The table holds electron affinity, minimum direct gap and ionisation energy for 14 films with (11-20) faces. The values come from PBE0 calculations run in the unnamed plane-wave code. Before these calculations, each structure was relaxed with PBE.

```
crystal             crystal structure             film  electron affinity (eV)  minimum direct gap (eV)  ionisation energy (eV)
KYF4(11-20)                      R-3m            6.0 Å                     1.2                    8.941                  10.157
Sc2SeC(11-20)                     R3m            9.5 Å                     2.3                    2.197                   4.447
Si5Sn(11-20)                     P3m1  4.0 Å, H-capped                     2.4                    3.450                   5.881
MgTiO3(11-20)                     R-3           10.2 Å                     3.0                    5.268                   8.284
MgAlInO4(11-20)                   R3m            8.3 Å                     3.1                    4.012                   7.068
Ga2InAs2P(11-20)                 P3m1            8.2 Å                     3.3                    2.489                   5.816
Zn2Cd2Te3Se(11-20)                R3m           11.1 Å                     3.5                    2.721                   6.177
Ga3InSb4(11-20)                   R3m           11.2 Å                     3.6                    1.613                   5.183
Ga4SbAsP2(11-20)                  R3m           10.2 Å                     3.6                    2.096                   5.538
Al2Ga2SbAs3(11-20)                R3m           10.4 Å                     3.8                    2.197                   5.621
In2CS(11-20)                      R3m           11.5 Å                     3.9                    1.522                   5.440
Cd3Hg2SeS4(11-20)                 R3m            8.5 Å                     4.1                    2.649                   6.707
In4P3N(11-20)                     R3m           10.2 Å                     4.2                    1.793                   5.933
Ga5As2P3(11-20)                   R3m            5.9 Å                     4.3                    1.922                   5.998
```

The largest minimum direct gap in the table belongs to KYF4(11-20) (8.941 eV), the smallest to In2CS(11-20) (1.522 eV). On the whole, sorting by minimum direct gap also sorts by ionisation energy, with some departures. An exception: Sc2SeC(11-20), with minimum direct gap 2.197 eV, has an ionisation energy of 4.447 eV, while In4P3N(11-20), with minimum direct gap 1.793 eV, has 5.933 eV. So Sc2SeC(11-20) has the larger minimum direct gap, but its ionisation energy is lower.